Here are 8 crystals of space group P4/mmm that contain silver. The net spin moment per atom, mean nearest-neighbour distance and c-axis Drude plasma energy in each row come from PBEsol calculations run in VASP 6.6.1.

```
crystal  net moment per atom (μB)  mean nearest-neighbour distance (Å)  c-axis Drude plasma energy (eV)
TiAgPt2                      0.17                                 2.76                             4.35
Ag2PtIr                      0.07                                 2.71                             4.15
AgRh                         0.30                                 2.69                             5.38
AgIr                         0.18                                 2.67                             5.16
FeAg                         1.41                                 2.67                             6.81
NiAg                         0.14                                 2.66                             5.39
Co2AgIr                      1.13                                 2.61                             6.55
Al2CoAg                      0.12                                 2.54                             6.20
```

The c-axis Drude plasma energy ranges from 4.15 eV for Ag2PtIr up to 6.81 eV for FeAg. Crystals with a larger mean nearest-neighbour distance mostly have a lower c-axis Drude plasma energy. Al2CoAg and FeAg are one counterexample. The mean nearest-neighbour distance of FeAg (2.67 Å) is larger than that of Al2CoAg (2.54 Å), but the c-axis Drude plasma energy of FeAg (6.81 eV) is higher than that of Al2CoAg (6.20 eV).